**Formation energy and band gap of crystals of 5 elements**

This table lists the formation energy and band gap of 10 crystals of 5 elements. We calculate all values with PBEsol in the unnamed plane-wave code.

| crystal | formation energy (eV/atom) | band gap (eV) |
|---|---|---|
| BaSrZrSnO6 (Pmmm) | -2.8401 | 3.57 |
| Mg2AlInP2O10 (P2_1) | -2.4891 | 3.82 |
| Y2Sc4AlGaN8 (Cmmm) | -1.5391 | 0.37 |
| KLi3Tl2I3Br3 (Cm) | -1.2872 | 2.50 |
| ZrHfTiAlN (Amm2) | -1.0411 | 0.00 |
| BaLiAgGeSe4 (I-4) | -0.9272 | 0.60 |
| Zr4Nb2SiCN4 (Cm) | -0.9214 | 0.00 |
| Mg2Cd2HgTe3Se2 (C2) | -0.5824 | 0.86 |
| ZnAg2GeSe2S2 (Fmm2) | -0.3120 | 0.00 |
| Ge2BiSbTeSe4 (Cm) | -0.1977 | 0.00 |

As a rule, though not without exceptions, the band gap is smaller where the formation energy is higher. Mg2Cd2HgTe3Se2 and ZrHfTiAlN run against this tendency: Mg2Cd2HgTe3Se2 has the higher formation energy (-0.5824 eV/atom against -1.0411 eV/atom), yet its band gap is larger (0.86 eV against 0.00 eV). The mean formation energy is -0.5048 eV/atom among the 4 crystals that contain selenium and -1.6863 eV/atom among the others.

The band gaps here come from PBEsol, which usually gives smaller values than measurements do.